## Crystals of three elements: Fermi velocity, degree of spin polarisation near the Fermi level and density of states near the Fermi level

The table below gives the Fermi velocity, degree of spin polarisation near the Fermi level and density of states near the Fermi level of 14 crystals of three elements, which I calculated with MS2 in GPAW. I took the structures from an earlier relaxation at the PBEsol level. Note on the table: the mean atomic mass is taken from the formula and is not a calculated quantity.

| crystal | mean Fermi velocity (×10⁵ m/s) | mean atomic mass (u) | degree of spin polarisation (%) | DOS within 0.2 eV of the Fermi level (states/eV per atom) |
|---|---|---|---|---|
| TiCoCu2 (Pmmm) | 3.4 | 58 | 26.74 | 0.65 |
| GaCo2Re (Heusler) | 2.8 | 93 | 61.43 | 0.40 |
| CoMoSi (half-Heusler) | 2.1 | 61 | 64.24 | 1.07 |
| VNiSi (half-Heusler) | 1.8 | 46 | 84.43 | 1.07 |
| ZrCrN2 (P4/mmm) | 6.2 | 43 | 0.90 | 0.32 |
| HfCrN2 (P4/mmm) | 6.5 | 65 | 8.05 | 0.30 |
| MnGaPt2 (Heusler) | 6.9 | 129 | 14.12 | 0.47 |
| CoNiCu2 (Pmmm) | 3.8 | 61 | 51.67 | 0.64 |
| Fe2CoNi (P-6m2) | 2.7 | 57 | 66.60 | 0.95 |
| FeCo2Pd (P4/mmm) | 4.6 | 70 | 52.98 | 0.63 |
| Fe2NiSi (F-43m) | 4.4 | 50 | 23.07 | 0.52 |
| MnGaCo2 (Heusler) | 2.8 | 61 | 82.77 | 0.43 |
| CoCu2Pt (Pmmm) | 5.4 | 95 | 32.42 | 0.40 |
| CoNiCu2 (P4mm) | 4.1 | 61 | 45.31 | 0.57 |

On the whole, the degree of spin polarisation near the Fermi level falls as the Fermi velocity rises, though not for every pair. The tendency does not hold for FeCo2Pd and TiCoCu2. Although FeCo2Pd has the higher Fermi velocity, 4.6 ×10⁵ m/s compared with 3.4 ×10⁵ m/s, its degree of spin polarisation near the Fermi level of 52.98 % is higher than the 26.74 % of TiCoCu2. The 9 crystals that contain cobalt have a mean degree of spin polarisation near the Fermi level of 53.80 %, against 26.11 % for the others.